# Outward shift of the neighbours, maximum shift of a host atom and defect formation energy for ruthenium vacancies, as calculated

Here we collect 11 ruthenium vacancies together with their outward shift of the neighbours, maximum shift of a host atom and defect formation energy. Every value was calculated with PBEsol, using VASP.

| crystal | crystal structure | defect | mean outward shift of neighbours (Å) | max. shift of a host atom (Å) | defect formation energy (eV) |
|---|---|---|---|---|---|
| RuB2 | Pmmn | Ru vacancy, cell of 23 atoms | -0.1 | 0.1 | 3.363 |
| RuSb2 | Pnnm | Ru vacancy, cell of 23 atoms | -0.1 | 0.1 | 1.065 |
| Al2CuRu | Amm2 | Ru vacancy (next to 8 Al, 3 Cu and 3 Ru), cell of 23 atoms | 0.0 | 0.1 | 1.810 |
| MgRuSn4 | I4/mcm | Ru vacancy, cell of 23 atoms | 0.0 | 0.0 | 2.180 |
| Ir5Ru3 | Amm2 | Ru vacancy (site 2 of 3), cell of 31 atoms | 0.0 | 0.0 | 1.934 |
| Al2CoRu | P4/mmm | Ru vacancy, cell of 31 atoms | 0.0 | 0.0 | 1.713 |
| Al2Ru | Fddd | Ru vacancy, cell of 23 atoms | 0.0 | 0.1 | 1.467 |
| AlRu | R-3m | Ru vacancy, −1.5% biaxial strain in the (111) plane, cell of 31 atoms | 0.0 | 0.0 | 1.617 |
| Y2CoRu3 | R-3m | Ru vacancy, cell of 23 atoms | 0.0 | 0.1 | 1.763 |
| HfTiRuN3 | P3m1 | Ru vacancy, cell of 23 atoms | 0.1 | 0.1 | -1.716 |
| RuO2 | P4_2/mnm | Ru vacancy, +1% biaxial strain in the (001) plane, cell of 23 atoms | 0.2 | 0.2 | 2.747 |

The defect formation energy ranges from -1.716 eV for the Ru vacancy in HfTiRuN3 up to 3.363 eV for the Ru vacancy in RuB2. If we sort the crystals by defect formation energy, their outward shift of the neighbours follows no clear pattern. Each defect is neutral, and its energy assumes that atoms are exchanged with the pure elements.